Listed below are the density of states near the Fermi level, outward shift of the neighbours and maximum shift of a host atom of 8 point defects in crystals that contain aluminium, as calculated with PBE in GPAW.

| crystal | crystal structure | defect | DOS within 0.4 eV of the Fermi level (states/eV per atom) | mean outward shift of neighbours (Å) | max. shift of a host atom (Å) |
|---|---|---|---|---|---|
| Al10WMo | P312 | Al vacancy (site 2 of 5), cell of 35 atoms | 0.3 | 0.0 | 0.137 |
| Ti2AlC | P6_3/mmc | Al-on-C antisite, cell of 32 atoms | 0.5 | 0.3 | 0.256 |
| LaAlRu | Imma | Ru vacancy, +2.25% biaxial strain in the (001) plane, cell of 23 atoms | 0.7 | 0.1 | 0.215 |
| MgAl2 | Cmmm | Al vacancy (site 2 of 3), cell of 35 atoms | 0.4 | 0.0 | 0.194 |
| AlCoMo2 | F-43m | Mo vacancy (next to 4 Co and 4 Mo), cell of 31 atoms | 1.0 | 0.0 | 0.215 |
| TaNbAl6 | P4/mmm | Al vacancy (next to 8 Al, 2 Nb and 2 Ta), cell of 31 atoms | 0.3 | -0.1 | 0.122 |
| TiTaAl6 | P4/mmm | Ti vacancy, cell of 31 atoms | 0.3 | 0.0 | 0.119 |
| Al2Cd | I4/mmm | Al-on-Cd antisite, cell of 27 atoms | 0.4 | 0.0 | 0.047 |

Sorting by maximum shift of a host atom brings out a trend: the density of states near the Fermi level is mostly higher where the maximum shift of a host atom is larger, even if not in every case. Against this tendency, the Al vacancy in Al10WMo has a larger maximum shift of a host atom than the Al-on-Cd antisite in Al2Cd (0.137 Å against 0.047 Å) but a lower density of states near the Fermi level (0.3 states/eV per atom against 0.4 states/eV per atom). Of all entries, the Al-on-C antisite in Ti2AlC has the largest maximum shift of a host atom (0.256 Å) and the Al-on-Cd antisite in Al2Cd the smallest (0.047 Å).